Mean nearest-neighbour distance, ionisation energy and electron affinity of single layers

The table lists the mean nearest-neighbour distance, ionisation energy and electron affinity of 11 single layers, calculated with PBE in CP2K.

| crystal | mean nearest-neighbour distance (Å) | ionisation energy (eV) | electron affinity (eV) |
|---|---|---|---|
| MgCl2 | 2.5521 | 8.780 | 2.937 |
| BaIF | 3.0176 | 6.762 | 2.197 |
| TiSe2 | 2.5686 | 6.199 | 5.567 |
| NaGaI4 | 2.8757 | 6.151 | 5.099 |
| Zr2SnSe6 | 2.7281 | 5.945 | 5.884 |
| Sc2CdSe4 | 2.5769 | 5.538 | 4.169 |
| GeSnSb4Se8 | 2.8426 | 5.414 | 5.027 |
| VTeSe | 2.5923 | 5.306 | 5.016 |
| TaReSe4 | 2.5444 | 5.204 | 4.086 |
| GeSnSb4Te4Se4 | 2.9053 | 5.086 | 4.793 |
| GeSnSb4Te6Se2 | 2.9492 | 5.072 | 4.506 |

Comparing ionisation energy with mean nearest-neighbour distance for these crystals gave no clear tendency in either direction. At 8.780 eV, MgCl2 showed the highest ionisation energy of the table. GeSnSb4Te6Se2 showed the lowest ionisation energy, at 5.072 eV.